For 16 crystals of four elements, the formation energy and maximum atomic spin moment below were calculated with PBEsol using Quantum ESPRESSO 7.5. Mean atomic masses follow from the formulas, not from the calculations. These calculations say nothing about whether every crystal listed can be made. Some of them exist only on paper.

| crystal | structure | mean atomic mass (u) | formation energy (eV/atom) | max. spin moment of an atom (μB) |
|---|---|---|---|---|
| MnFeAgGe | F-43m | 72.8 | 0.277 | 3.23 |
| MnNiAgGe | F-43m | 73.5 | 0.118 | 3.61 |
| Ta2VMn3Sn2 | Amm2 | 101.9 | 0.084 | 1.89 |
| TaV2Mn3Sn2 | Amm2 | 85.6 | 0.031 | 1.81 |
| Mn6ZnAgC2 | P4/mmm | 52.7 | 0.029 | 2.43 |
| Mn3Ru3AsP2 | P-6 | 67.2 | -0.411 | 3.33 |
| MnNiRhSi | F-43m | 61.2 | -0.435 | 3.33 |
| AlFePdRh | Pmmm | 73.0 | -0.474 | 3.00 |
| TaNb2Cr3N6 | P31m | 50.6 | -0.720 | 1.15 |
| Cs6ZnCoCl10 | I-42m | 70.9 | -1.712 | 2.32 |
| Ca2MnZnO6 | P4/mmm | 29.6 | -1.933 | 1.61 |
| LiMg2Mn3O8 | R3m | 24.9 | -2.147 | 2.21 |
| TiV2RuO6 | R3 | 34.7 | -2.178 | 1.32 |
| ZrTi2PbO6 | P4/mmm | 49.0 | -2.425 | 0.51 |
| Sr3VMnO8 | R3m | 38.2 | -2.667 | 1.38 |
| TiNbV2O8 | Cmmm | 30.9 | -2.678 | 1.03 |

A higher formation energy tends to go with a larger maximum atomic spin moment. Ta2VMn3Sn2 and MnNiRhSi run against the tendency. Ta2VMn3Sn2 has the higher formation energy, 0.084 eV/atom against -0.435 eV/atom, yet the smaller maximum atomic spin moment, 1.89 μB against 3.33 μB.